### Density of states near the Fermi level and work function: results for films with (110) faces

Here are the calculated density of states near the Fermi level and work function of 7 films with (110) faces. Method: PBEsol, run in GPAW. Geometries were taken from an earlier relaxation with r2SCAN.

| crystal | crystal structure | film | DOS within 0.2 eV of the Fermi level (states/eV per atom) | work function (eV) |
|---|---|---|---|---|
| RuO2(110) | rutile | 9.5 Å | 0.71 | 5.47 |
| Ta(110) | bcc | 7.0 Å | 1.31 | 4.86 |
| WAs(110) | I4_1md | 7.1 Å | 0.56 | 4.61 |
| LiPd2Sn(110) | Heusler | 8.9 Å | 0.40 | 4.32 |
| TaC(110) | – | 8 Å, Ta at the surface | 0.35 | 4.19 |
| HfNbC2(110) | P4/mmm | 6.8 Å | 0.26 | 3.50 |
| ScH2(110) | fluorite | 10.0 Å | 0.27 | 2.32 |

The density of states near the Fermi level and the work function mostly go together: a higher density of states near the Fermi level usually means a larger work function. Ta(110) is an exception. Its density of states near the Fermi level is higher than that of RuO2(110) (1.31 states/eV per atom against 0.71 states/eV per atom), but its work function is smaller (4.86 eV against 5.47 eV). Of all crystals here, Ta(110) has the highest density of states near the Fermi level (1.31 states/eV per atom) and HfNbC2(110) the lowest density of states near the Fermi level (0.26 states/eV per atom).